Density and volume per atom of crystals that contain tungsten

The density and volume per atom of 13 crystals that contain tungsten were computed with PBE in VASP. The table collects the results. The mean atomic mass is not a calculated result. It follows from the formula.

| crystal | density (g/cm³) | mean atomic mass (u) | volume per atom (Å³) |
|---|---|---|---|
| W3B (Cu3Au type) | 16.65 | 140.58 | 14.0 |
| CrW3 (Cu3Au type) | 16.18 | 150.88 | 15.5 |
| WMo2 (CdI2 type) | 13.08 | 125.25 | 15.9 |
| WC (P6/mmm) | 12.99 | 97.93 | 12.5 |
| Al2W3 (I4/mmm) | 12.80 | 121.10 | 15.7 |
| TaW2N4 (P3m1) | 11.61 | 86.38 | 12.4 |
| HfW2Te2 (P4mm) | 11.18 | 160.27 | 23.8 |
| ScW (P4/mmm) | 10.30 | 114.40 | 18.4 |
| LaW3F (Pm-3m) | 10.14 | 141.89 | 23.2 |
| WSn3 (Cu3Au type) | 10.05 | 134.99 | 22.3 |
| Nb2W (P4/mmm) | 9.97 | 123.22 | 20.5 |
| NaW (P6/mmm) | 8.78 | 103.42 | 19.6 |
| Sc7W (P-3m1) | 4.42 | 62.32 | 23.4 |

The largest volume per atom in the table is that of HfW2Te2, 23.8 Å³. The smallest is that of TaW2N4, 12.4 Å³. The density tends to fall as the volume per atom rises. For HfW2Te2 and NaW the order is not as expected. HfW2Te2 has a larger volume per atom (23.8 Å³ against 19.6 Å³) and a higher density (11.18 g/cm³ against 8.78 g/cm³). The atoms of HfW2Te2 are heavier on average than those of NaW (160.27 u and 103.42 u). This explains why HfW2Te2 is the denser crystal even though it has the larger volume per atom. LaW3F and Sc7W are close in volume per atom (23.2 Å³, 23.4 Å³) but not in density (10.14 g/cm³, 4.42 g/cm³). Volumes from PBE are usually slightly larger than measured ones. The densities are therefore slightly too low.